For 8 crystals of three elements, the table reports the effective electron mass, density and band gap as calculated with rev-vdW-DF2 in CP2K. The formula of each crystal fixes its mean atomic mass, so this column is not a calculated result.

| crystal | structure | electron mass (mₑ) | mean atomic mass (u) | density (g/cm³) | band gap (eV) |
|---|---|---|---|---|---|
| Hf2GeN4 | R3m | 0.2 | 69 | 9.352 | 0.415 |
| CdPSe3 | R-3 | 0.2 | 76 | 5.010 | 1.025 |
| SiGe5N8 | I-4 | 0.2 | 36 | 5.256 | 1.923 |
| K4HgP2 | R-3m | 0.3 | 60 | 2.808 | 0.878 |
| Cs4HgP2 | R-3m | 0.3 | 113 | 4.168 | 0.599 |
| B3Sb2As | Imm2 | 0.3 | 58 | 5.704 | 0.787 |
| BaGeF4 | P4/nmm | 0.7 | 48 | 4.850 | 4.009 |
| Si5GeN8 | I-4 | 0.7 | 23 | 3.836 | 3.541 |

At 4.009 eV, the band gap of BaGeF4 is the largest in the table. The smallest band gap belongs to Hf2GeN4, with 0.415 eV. In most pairs of crystals, the one with the larger band gap has the lower mean atomic mass. CdPSe3 runs against this trend. Its band gap is larger than that of B3Sb2As (1.025 eV against 0.787 eV), yet its mean atomic mass is higher (76 u against 58 u). Averaged over the 4 crystals that contain germanium, the band gap is 2.472 eV. The remaining crystals average 0.822 eV.